Crystals of space group Amm2 that contain nitrogen: computed bulk modulus and shear modulus

The table below lists the bulk modulus and shear modulus of 16 crystals of space group Amm2 that contain nitrogen, all calculated with PET-OMat-S in UPET 0.3.1.

| crystal | bulk modulus (GPa) | shear modulus (GPa) |
|---|---|---|
| Li4P3C2N | 23.3 | 6.51 |
| Sr4In2PN | 28.5 | 14.08 |
| TiPN3 | 176.7 | 73.59 |
| Zr3Ti5N4 | 182.7 | 93.59 |
| ZrHf3N2 | 183.4 | 96.73 |
| Zr3TiN2 | 173.1 | 105.50 |
| HfNb3CN3 | 259.9 | 130.29 |
| Ti3Nb2VN6 | 280.2 | 138.15 |
| ZrTaNbN3 | 296.4 | 152.20 |
| ZrHfTiCN2 | 237.9 | 152.76 |
| Hf4TiCrC2N4 | 236.2 | 154.72 |
| HfTi3CN3 | 253.2 | 160.71 |
| TaWMo2N4 | 359.1 | 165.36 |
| VW2N3 | 361.1 | 175.66 |
| Ta2W3CN4 | 352.1 | 191.15 |
| B4PN3 | 265.5 | 225.04 |

At one end of the range lies B4PN3, with a shear modulus of 225.04 GPa. At the other lies Li4P3C2N, with 6.51 GPa. A tendency can be seen for the shear modulus to be higher in crystals whose bulk modulus is higher. An exception to the tendency is found in HfNb3CN3 and Hf4TiCrC2N4, where the bulk modulus is higher for HfNb3CN3 (259.9 GPa versus 236.2 GPa) while the shear modulus of HfNb3CN3 is lower (130.29 GPa versus 154.72 GPa). Likewise, Ti3Nb2VN6 has a higher bulk modulus than HfTi3CN3 (280.2 GPa versus 253.2 GPa), while its shear modulus is lower, with 138.15 GPa for Ti3Nb2VN6 against 160.71 GPa for HfTi3CN3.